## The work function and density of states near the Fermi level of films with (001) faces from calculation

Calculated values of work function and density of states near the Fermi level for 9 films with (001) faces are collected in the table. All calculations used r2SCAN and were run in VASP 6.6.1. Before these calculations, the geometries were relaxed with PBE.

| crystal | crystal structure | film | work function (eV) | DOS within 0.2 eV of the Fermi level (states/eV per atom) |
|---|---|---|---|---|
| ScP(001) | rock salt | 15.9 Å | 4.51 | 0.1 |
| LaB12(001) | Fm-3m | 11.4 Å | 4.83 | 0.2 |
| HfN(001) | rock salt | 6.8 Å | 2.13 | 0.3 |
| NbC(001) | rock salt | 11.2 Å | 3.65 | 0.3 |
| NbPS(001) | Immm | 6.0 Å | 5.17 | 0.4 |
| TaW2(001) | Fmmm | 20.4 Å | 4.93 | 0.5 |
| IrW(001) | Pmma | 4.9 Å | 5.17 | 0.9 |
| Ta2Au5(001) | – | 12 Å, Ta at the surface | 5.01 | 1.2 |
| Pt(001) | fcc | 21.8 Å | 5.72 | 1.8 |

No crystal in the table exceeds Pt(001) in density of states near the Fermi level, at 1.8 states/eV per atom, and none falls below ScP(001), at 0.1 states/eV per atom. Ordered by work function, the crystals fall roughly into the same order of density of states near the Fermi level. One departure from this trend concerns ScP(001) and HfN(001). Although the work function of ScP(001) is larger (4.51 eV versus 2.13 eV), its density of states near the Fermi level is lower (0.1 states/eV per atom versus 0.3 states/eV per atom). Although the work function is almost equal for the two crystals (4.93 eV for TaW2(001), 5.01 eV for Ta2Au5(001)), they differ clearly in density of states near the Fermi level (0.5 states/eV per atom against 1.2 states/eV per atom).